Minimum direct gap, ionisation energy and electron affinity of films with (11-20) faces

We used SIESTA with PBE+D3(BJ) to calculate the minimum direct gap, ionisation energy and electron affinity of 17 films with (11-20) faces, and the table summarizes what came out.

| crystal | crystal structure | film | minimum direct gap (eV) | ionisation energy (eV) | electron affinity (eV) |
|---|---|---|---|---|---|
| CsRbH2(11-20) | R-3m | 6.6 Å | 2.0 | 2.6 | 0.732 |
| KCaCO3F(11-20) | P-6m2 | 7.6 Å | 4.2 | 5.5 | 1.285 |
| RbLaCl4(11-20) | R-3m | 7.6 Å | 3.8 | 6.6 | 2.800 |
| Li3As(11-20) | P6/mmm | 11.3 Å | 0.9 | 3.8 | 2.973 |
| Al2PN(11-20) | R3m | 3.5 Å | 2.7 | 5.8 | 3.085 |
| ZnCdTe2(11-20) | R3m | 9.0 Å | 1.8 | 5.2 | 3.453 |
| CdZnS2(11-20) | R3m | 4.0 Å | 2.6 | 6.2 | 3.544 |
| GaInSb2(11-20) | P3m1 | 8.9 Å | 1.1 | 4.6 | 3.613 |
| AlInBiSb(11-20) | R3m | 9.2 Å | 0.9 | 4.3 | 3.623 |
| ZnSe(11-20) | wurtzite | 11.9 Å | 2.1 | 5.8 | 3.683 |
| AlGaSbAs(11-20) | P3m1 | 8.4 Å | 1.3 | 4.9 | 3.715 |
| MgCdSeS(11-20) | P3m1 | 8.3 Å | 2.5 | 6.2 | 3.781 |
| In2AsP(11-20) | R3m | 8.6 Å | 1.1 | 4.9 | 3.797 |
| HgCdTe2(11-20) | R3m | 9.2 Å | 1.2 | 5.0 | 3.838 |
| Cd2SeS(11-20) | P3m1 | 6.4 Å | 2.0 | 6.0 | 3.944 |
| CdSe(11-20) | wurtzite | 6.4 Å | 1.9 | 5.9 | 3.980 |
| MgSnN2(11-20) | R3m | 3.4 Å | 1.3 | 5.3 | 4.148 |

On the whole, crystals with a higher ionisation energy also tend to have a larger minimum direct gap, although the trend is not without exceptions. HgCdTe2(11-20) and CsRbH2(11-20) go against this tendency: with an ionisation energy of 5.0 eV, HgCdTe2(11-20) exceeds CsRbH2(11-20) (2.6 eV) in this respect, yet its minimum direct gap, 1.2 eV, is smaller than that of CsRbH2(11-20), 2.0 eV. The ionisation energy is highest for RbLaCl4(11-20) (6.6 eV) and lowest for CsRbH2(11-20) (2.6 eV).